### Change in volume per atom and distance to the site's neighbours of point defects in crystals that contain silicon

Below are 9 point defects in crystals that contain silicon with their change in volume per atom and distance to the site's neighbours, all computed at the PET-OMat-S level using UPET.

| crystal | crystal structure | defect | change in volume (%) | mean distance to neighbours (Å) |
|---|---|---|---|---|
| TiSi | Cmmm | 12.5% Ge | 1.5 | 2.794 |
| Ni7PdSi4Ge4 | Pm | 12.5% In | 1.4 | 2.655 |
| TaW2Si6 | C2/m | V-doped, cell of 45 atoms | -0.8 | 2.614 |
| Si9Ge | I-4 | Sb-doped, cell of 30 atoms | 1.9 | 2.589 |
| SiGe4 | R-3m | Al-doped, cell of 30 atoms | 0.2 | 2.475 |
| Mg2SiGeO6 | R3 | Sn-doped, cell of 40 atoms | 4.7 | 2.372 |
| SiS2 | I-42d | Ge-doped, cell of 48 atoms | 0.6 | 2.250 |
| NbSiC2 | P6_3mc | 25% Ta | -0.1 | 2.094 |
| SiGe3O8 | Cmmm | In-doped, cell of 48 atoms | 3.8 | 2.088 |

In this table, change in volume per atom and distance to the site's neighbours show no clear relation. Of all entries, TiSi with 12.5% Ge has the largest distance to the site's neighbours, at 2.794 Å, and In-doped SiGe3O8 the smallest, at 2.088 Å.